The surface energy and mean nearest-neighbour distance of films that contain oxygen

The table lists the surface energy and mean nearest-neighbour distance of 8 films that contain oxygen. The values were calculated with MACE-MPA-0 in MACE.

```
crystal        crystal structure    film  surface energy (J/m²)  mean nearest-neighbour distance (Å)
Ti6NO2(11-20)              P-31m   5.1 Å                    2.2                               2.0103
YCuO2(11-20)                R-3m   5.3 Å                    1.0                               1.9236
TaNO(001)                   C2/m  19.2 Å                    1.0                               1.9511
MgO(001)               rock salt   4.2 Å                    0.7                               2.1109
MgGeO3(001)                 C2/m  12.5 Å                    0.6                               1.8943
HfVO4(100)                  Cmmm   9.8 Å                    0.5                               1.9455
TiSiO4(100)                 Cmmm   6.3 Å                    0.4                               1.7615
SnSiO4(100)              P-42_1m   4.5 Å                    0.3                               1.7002
```

The smallest mean nearest-neighbour distance is found for SnSiO4(100), with 1.7002 Å. The largest is found for MgO(001), with 2.1109 Å. The table shows a tendency. The larger the mean nearest-neighbour distance, the higher the surface energy, in most cases. Compare MgO(001) and YCuO2(11-20). The mean nearest-neighbour distance is 2.1109 Å for MgO(001) and 1.9236 Å for YCuO2(11-20). The surface energy is 0.7 J/m² for MgO(001) and 1.0 J/m² for YCuO2(11-20). So MgO(001) has the larger mean nearest-neighbour distance but the lower surface energy.